**Table of mean nearest-neighbour distances for crystals of three elements**

Calculations with PBEsol in VASP yield the mean nearest-neighbour distances of the 14 crystals of three elements in the table. No calculation is needed for the mean atomic mass, which follows from the formula.

```
crystal   structure  mean atomic mass (u)  mean nearest-neighbour distance (Å)
YSc7N8       P4/mmm                    32                                2.218
HfSi3O8        P3m1                    33                                1.639
Al3GaS6          Cm                    34                                2.287
ZnAl4Cu        I422                    39                                2.558
TiNbCl6       Fm-3m                    44                                2.371
MnCoNi2        C2/m                    58                                2.434
CdCuS2         C2/m                    60                                2.365
La5YO9           R3                    62                                2.354
Ga2BAs3       I-4m2                    63                                2.293
Cr3CoAs4       P2/m                    64                                2.429
CoNi2Mo        Pmmm                    68                                2.428
TiNi2Sn     Heusler                    71                                2.615
Cu2AgSn        P3m1                    88                                2.581
CdHgS2        F-43m                    94                                2.534
```

Crystals with a larger mean nearest-neighbour distance tend to have a higher mean atomic mass as well. A counterexample is ZnAl4Cu, whose mean nearest-neighbour distance of 2.558 Å is larger than the 2.293 Å of Ga2BAs3, while its mean atomic mass, 39 u, is lower than the 63 u found for Ga2BAs3. In the table, the largest mean nearest-neighbour distance belongs to TiNi2Sn (2.615 Å) and the smallest mean nearest-neighbour distance to HfSi3O8 (1.639 Å). Although the mean nearest-neighbour distance of ZnAl4Cu (2.558 Å) is close to that of CdHgS2 (2.534 Å), their mean atomic mass differs clearly: 39 u against 94 u.